The table lists distance to the site's neighbours and change in volume per atom for 18 point defects in crystals that contain silicon. All values were calculated at the PET-OMat-S level with UPET 0.3.1.

```
crystal     crystal structure                                              defect  mean distance to neighbours (Å)  change in volume (%)
Mo5Si3                 I4/mcm                           C-doped, cell of 32 atoms                             2.47                  -1.8
Si3GeC2                 I-4m2                                               10% N                             1.91                  -1.6
Si7Ge                      Pm                                             7.14% P                             2.37                  -1.2
SiC                       R3m                                             12.5% N                             1.90                  -1.2
ZrTiSi2                Pmc2_1                                            12.5% Nb                             2.72                  -1.0
ZrNb3Si2C6               P3m1                                             4.17% N                             1.81                  -0.5
W4Si5Ge3                 Amm2                                            8.33% Mo                             2.66                   0.0
Si                       Cmcm                          Ir-doped, cell of 60 atoms                             2.33                   0.0
PdPtSi2                P2_1/m     6.25% Al, −2% biaxial strain in the (100) plane                             2.63                   0.1
Si9Ge                     R3m                          As-doped, cell of 40 atoms                             2.46                   0.2
SiGe5N8                    Pm                           O-doped, cell of 28 atoms                             1.94                   0.6
Si2C3                   I-4m2                                             3.33% B                             1.90                   1.0
Zn2SiO4                 I-42d                          Ge-doped, cell of 28 atoms                             1.78                   1.7
SiGe3                  P6_3mc  16.7% Al, −1.6% biaxial strain in the (0001) plane                             2.47                   1.9
NbSiC2                    R3m                                              25% Al                             2.05                   2.0
Si2Sn                   I-4m2                                            12.5% As                             2.52                   2.0
SiO2                     C2/c                                             12.5% N                             1.67                   7.6
Si3GeO8                  Pmmm                                            12.5% Cl                             2.46                  37.6
```

Distance to the site's neighbours: maximum 2.72 Å for ZrTiSi2 with 12.5% Nb, minimum 1.67 Å for SiO2 with 12.5% N. The values of distance to the site's neighbours give no clear indication of change in volume per atom here. For SiGe3 with 16.7% Al and Si3GeO8 with 12.5% Cl, distance to the site's neighbours is nearly the same, 2.47 Å and 2.46 Å. Change in volume per atom, at 1.9 % and 37.6 %, is clearly different.